For 10 crystals that contain lithium, we calculated the Debye temperature and volume per atom with LDA, using GPAW. The results are given below.

```
crystal        structure  elastic Debye temperature (K)  volume per atom (Å³)
CaLi2        cubic Laves                            293                 25.77
LiGa2CuTe4           I-4                            212                 26.82
Li3Ga              Fm-3m                            372                 14.89
LiAlGe      half-Heusler                            505                 17.22
CaLiBi      half-Heusler                            187                 29.32
Li6MgCl8           Fm-3m                            412                 16.61
BaSr3Li4P4          C2/m                            390                 21.73
Ba3SrLi4P4          C2/m                            343                 23.37
NaLi2P           Heusler                            556                 14.35
LiIn           CsCl type                            266                 17.82
```

The volume per atom spans from 14.35 Å³ for NaLi2P to 29.32 Å³ for CaLiBi. A larger volume per atom is, in most cases, accompanied by a lower Debye temperature. Compared with Li3Ga, LiAlGe has a larger volume per atom (17.22 Å³ against 14.89 Å³) but a higher Debye temperature (505 K against 372 K), contrary to the trend.